Elastic constant C44, elastic constant C13 and volume per atom in crystals that contain zinc

With PET-OMat-S+D3(BJ) in UPET 0.3.1, we calculate the elastic constant C44, elastic constant C13 and volume per atom of 8 crystals that contain zinc and list them below. The column of mean atomic mass needs no calculation. We read it off the formula.

| crystal | structure | C44 (GPa) | C13 (GPa) | volume per atom (Å³) | mean atomic mass (u) |
|---|---|---|---|---|---|
| Zn4Te2SeS | P-42m | 32.5 | 45 | 24.499 | 78 |
| Zn7Se2S5 | R3m | 27.0 | 42 | 20.341 | 55 |
| Zn2HgS3 | R3m | 23.6 | 47 | 21.451 | 71 |
| ZnHg2Te3 | I-4m2 | 21.9 | 37 | 32.709 | 142 |
| CdZnS2 | P3m1 | 18.3 | 46 | 22.230 | 60 |
| ZnCdSe2 | P3m1 | 16.1 | 38 | 25.599 | 84 |
| Cs2ZnPbBr6 | I4/m | 5.8 | 22 | 34.797 | 102 |
| Zn2PBr | P3m1 | 3.4 | 8 | 23.422 | 60 |

Crystals with a higher elastic constant C13 mostly have a higher elastic constant C44 as well. Compare Zn2HgS3 and Zn4Te2SeS. The elastic constant C13 of Zn2HgS3 is higher, 47 GPa against 45 GPa, but its elastic constant C44 is lower: 23.6 GPa against 32.5 GPa. Compare also CdZnS2 and Zn7Se2S5: the elastic constant C13 is 46 GPa for CdZnS2 and 42 GPa for Zn7Se2S5, so CdZnS2 has the higher elastic constant C13. The elastic constant C44, however, is lower for CdZnS2 (18.3 GPa) than for Zn7Se2S5 (27.0 GPa). Splitting the table, we find a mean elastic constant C44 of 25.4 GPa among the 4 crystals that contain sulfur and 11.8 GPa among the remaining ones. Of all entries, Zn4Te2SeS shows the highest elastic constant C44 (32.5 GPa), while Zn2PBr shows the lowest elastic constant C44 (3.4 GPa).